The table below gives maximum gap near the Fermi level, change in volume per atom and substitution energy for 9 bromine-doped crystals, all calculated with r2SCAN using VASP.

```
crystal     crystal structure                      defect  max. gap near the Fermi level (eV)  change in volume (%)  substitution energy (eV)
Cd5Te2SeS2                R3m  Br-doped, cell of 30 atoms                                0.21                  0.59                     0.115
HfSnS4                   Imma  Br-doped, cell of 24 atoms                                0.79                  2.50                    -0.464
MgSe2                    Pa-3  Br-doped, cell of 24 atoms                                1.00                  0.97                    -0.004
NaCl                rock salt  Br-doped, cell of 32 atoms                                5.88                  1.22                     0.436
AlN                  wurtzite  Br-doped, cell of 72 atoms                                4.37                  2.80                    10.016
CdHClO                 P6_3mc  Br-doped, cell of 32 atoms                                2.82                  1.24                     0.393
ZnS                  wurtzite  Br-doped, cell of 36 atoms                                2.64                  2.95                     2.509
MgHgSe2                P6_3mc  Br-doped, cell of 32 atoms                                0.46                  2.46                     0.374
Sn2SeS3                  Imm2  Br-doped, cell of 24 atoms                                0.86                  0.47                    -0.183
```

Of all entries, Br-doped NaCl has the largest maximum gap near the Fermi level, at 5.88 eV, and Br-doped Cd5Te2SeS2 has the smallest, at 0.21 eV. Crystals with a larger maximum gap near the Fermi level mostly have a higher substitution energy as well, though not in every case.

Br-doped HfSnS4 does not fit the trend. Compared with Br-doped Cd5Te2SeS2, its maximum gap near the Fermi level is larger (0.79 eV against 0.21 eV), while its substitution energy is lower (-0.464 eV against 0.115 eV). For the crystals that contain selenium, 4 in all, the maximum gap near the Fermi level averages 0.63 eV. For the remaining ones it averages 3.30 eV. The defect energies assume neutral defects and atoms taken from or given to the pure elements.